This table gives calculated values of the densities of states near the Fermi level for 15 crystals that contain gallium. The calculations used WC as implemented in GPAW 26.7.0. The geometries come from an earlier relaxation with PBEsol. Unlike the other columns, the mean atomic mass is not calculated but taken from the formula of each crystal.

```
crystal,DOS within 0.2 eV of the Fermi level (states/eV per atom),mean atomic mass (u)
LiAlGa (P6_3/mmc),0.31,35
AlGaFe4B4 (Cmmm),0.49,36
Al2Ga2AsN3 (Pm),0.05,39
AlGaAsP3 (P3m1),0.17,44
GaBAs2 (P3m1),0.05,58
GaIn3P4 (Cmmm),0.53,67
GaIn3S4 (Cmmm),0.34,68
GaMo2C (P6_3/mmc),0.57,68
Zn2GaInNi4 (Pmmm),0.54,69
GaBiN2 (P-4m2),0.22,77
GaBSb2 (P3m1),0.11,81
GaInSbP (P3m1),0.17,84
Ga2RhRu (Heusler),0.28,86
Ga2InSb2As (I-4m2),0.38,95
GaPt3 (Cu3Au type),0.64,164
```

In this table, the mean atomic mass and the density of states near the Fermi level show no clear relation to each other. On average, the density of states near the Fermi level is 0.16 states/eV per atom for the 4 crystals that contain arsenic and 0.38 states/eV per atom for the rest.